This table holds substitution energy and distance to the site's neighbours of 14 magnesium-doped crystals. Each value is a PET-OMAD-S result from UPET.

```
crystal     crystal structure                      defect  substitution energy (eV)  mean distance to neighbours (Å)
ZnO                 rock salt  Mg-doped, cell of 32 atoms                      -2.9                            2.117
Pt                        fcc  Mg-doped, cell of 27 atoms                      -2.5                            2.740
Ag                        fcc  Mg-doped, cell of 27 atoms                      -0.6                            2.864
Ga4SiPb                   R3m  Mg-doped, cell of 24 atoms                      -0.3                            2.867
Ga2In3                 I4/mmm  Mg-doped, cell of 25 atoms                      -0.2                            3.259
Be3P2                    Ia-3  Mg-doped, cell of 40 atoms                      -0.1                            2.445
AlIn4Sb4As                R3m  Mg-doped, cell of 30 atoms                       0.1                            2.760
Al4Ga3As7                 R3m  Mg-doped, cell of 42 atoms                       0.3                            2.558
GaIn3N4                 P-43m  Mg-doped, cell of 32 atoms                       0.4                            2.090
Ba2TiNbO6              P4/mmm  Mg-doped, cell of 40 atoms                       0.8                            2.128
ScAu2                  I4/mmm  Mg-doped, cell of 27 atoms                       1.2                            2.873
Si3Ge                    P3m1  Mg-doped, cell of 36 atoms                       1.8                            2.550
Sc4Ir7Si6               Im-3m  Mg-doped, cell of 34 atoms                       1.8                            2.826
Ti2WSi6                  C222  Mg-doped, cell of 36 atoms                       3.1                            2.713
```

No clear link between distance to the site's neighbours and substitution energy appears here. Similar distance to the site's neighbours does not mean similar substitution energy. For Mg-doped ZnO and Mg-doped Ba2TiNbO6, the distance to the site's neighbours is 2.117 Å and 2.128 Å, the substitution energy -2.9 eV and 0.8 eV. For these energies, the defects carry no charge and atoms are exchanged with the pure elements.